### Calculated transverse speed of sound and bulk modulus of crystals that contain potassium

Here 15 crystals that contain potassium are set side by side by their transverse speed of sound and bulk modulus. Every value was computed with SevenNet-0 using SevenNet 0.13.0.

```
crystal            structure  transverse speed of sound (km/s)  bulk modulus (GPa)
KTiSn2O6                Amm2                               2.0                51.1
KNaBi2O6                  R3                               1.9                49.1
KSrFe4As4               C2/m                               2.1                55.4
KFeF3       cubic perovskite                               2.2                55.6
KBiTe2                  R-3m                               1.4                24.5
KSbO2                   R-3m                               2.5                54.5
KNaSb2O6                  R3                               2.5                38.3
KZr2AlO6                Amm2                               2.8                60.7
KLaZr2O6                Pmm2                               3.4               126.8
KLiNb2Se4              P-3m1                               2.3                64.3
KLaHf2O6              P4/mmm                               3.4               168.5
K2Si2Sn2O7             P-3m1                               2.6                43.7
K2Al2SO3                R-3m                               3.4                64.4
KBiO2                   R-3m                               2.2                57.2
K2In2TeSO2              Pmm2                               1.2                31.0
```

Of all the crystals listed, KLaHf2O6 has the highest bulk modulus, namely 168.5 GPa, and KBiTe2 the lowest, namely 24.5 GPa. Broadly speaking, a higher transverse speed of sound goes hand in hand with a higher bulk modulus in this table. The comparison between KNaSb2O6 and KSrFe4As4 breaks the pattern. The transverse speed of sound is 2.5 km/s for KNaSb2O6 and 2.1 km/s for KSrFe4As4, but the bulk modulus of KNaSb2O6, 38.3 GPa, is lower than the 55.4 GPa found for KSrFe4As4.